Each row is one of 9 films with (001) faces that contain tellurium. The columns give the mean nearest-neighbour distance and surface energy. These are calculated values, obtained with PET-MAD-S 1.6 in UPET.

\begin{tabular}{lrrrr}
\hline
crystal & crystal structure & film & mean nearest-neighbour distance (Å) & surface energy (J/m²) \\
\hline
Cs2Te(001) & Pnma & 11.4 Å & 3.6922 & 0.193 \\
Pb4TeSe2S(001) & C2/m & 21.3 Å & 2.9119 & 0.412 \\
PtBiTe(001) & P2\_13 & 10.2 Å & 2.7110 & 0.449 \\
La2BiTe(001) & I4\_1/amd & 9.7 Å & 3.2156 & 0.497 \\
FeTe2(001) & Pnnm & 3.9 Å & 2.4026 & 0.786 \\
IrTe2(001) & C2/m & 8.8 Å & 2.5964 & 0.824 \\
RuTe2(001) & Pa-3 & 9.6 Å & 2.5904 & 0.922 \\
Nb5Te4(001) & I4/m & 5.5 Å & 2.7228 & 1.037 \\
Ru2Sb2TeS(001) & P2\_1 & 12.0 Å & 2.4562 & 1.587 \\
\hline
\end{tabular}

The largest mean nearest-neighbour distance belongs to Cs2Te(001) (3.6922 Å). The smallest mean nearest-neighbour distance belongs to FeTe2(001) (2.4026 Å). In most cases, the surface energy is lower where the mean nearest-neighbour distance is larger. This is a tendency, not a rule. One exception is Nb5Te4(001). It has a larger mean nearest-neighbour distance than FeTe2(001) (2.7228 Å against 2.4026 Å), but its surface energy is higher (1.037 J/m² against 0.786 J/m²). The mean nearest-neighbour distance is almost equal for PtBiTe(001) and Nb5Te4(001), at 2.7110 Å and 2.7228 Å. The surface energy is not: 0.449 J/m² for PtBiTe(001), 1.037 J/m² for Nb5Te4(001).